For 10 sheets that contain sulfur, the mean nearest-neighbour distance and energy above the bulk were computed at the rev-vdW-DF2 level with VASP. The values are given in the table.

```
crystal            form  mean nearest-neighbour distance (Å)  energy above the bulk (J/m²)
Ge3SnSe3S      2 layers                               2.6435                         1.240
GeSnTeS        3 layers                               2.6626                         0.538
ZnIn2S4    single layer                               2.4347                         0.490
VMoS4      single layer                               2.3621                         0.428
ReMoS4         2 layers                               2.3884                         0.415
TaSeS          2 layers                               2.5185                         0.393
HfS2       single layer                               2.5622                         0.304
TiSnSe3S   single layer                               2.5322                         0.303
GaIn2SeS3      2 layers                               2.4796                         0.262
GaIn3Se3S      2 layers                               2.5610                         0.253
```

Within this set of crystals, the mean nearest-neighbour distance showed no clear dependence on the energy above the bulk. The calculations placed Ge3SnSe3S at the top of the range in energy above the bulk, with 1.240 J/m², and GaIn3Se3S at the bottom, with 0.253 J/m².